Computed work function, surface energy and mean nearest-neighbour distance for films that contain nitrogen

This table contains work function, surface energy and mean nearest-neighbour distance of 12 films that contain nitrogen, computed at the r2SCAN level with the unnamed code.

```
crystal         crystal structure    film  work function (eV)  surface energy (J/m²)  mean nearest-neighbour distance (Å)
RuWN(100)                  P4/nmm   5.6 Å               4.905                  2.397                                2.045
Cr2N(10-10)                 P-31m   4.1 Å               4.225                  2.751                                1.888
MoN(11-20)               P6_3/mmc   5.7 Å               4.190                  2.463                                2.074
NbN(11-20)              NiAs type   4.5 Å               3.990                  2.777                                2.034
WMoN2(11-20)                 P3m1   4.4 Å               3.592                  1.413                                1.963
Sc4InN5(100)                 C2/m   9.2 Å               3.474                  3.439                                2.079
Ti2N(110)                I4_1/amd  10.2 Å               3.236                  2.949                                2.008
Sc4AlGaN6(010)               C2/m   4.6 Å               3.056                  3.205                                2.095
TaNb2CN2(010)                Imm2   8.8 Å               2.839                  1.496                                2.139
HfTiNbN3(010)                Imm2   8.7 Å               2.712                  1.558                                2.142
Ce2AsN(11-20)                R-3m   7.5 Å               2.572                  1.205                                2.432
ZrN(001)                rock salt  11.4 Å               2.174                  1.568                                2.253
```

- RuWN(100) shows the largest work function of the table and ZrN(001) the smallest.
- Where the work function is larger, the mean nearest-neighbour distance is usually smaller.
- An exception is seen for RuWN(100) and WMoN2(11-20): RuWN(100) has the larger work function of the two (4.905 eV against 3.592 eV), yet its mean nearest-neighbour distance is larger (2.045 Å against 1.963 Å).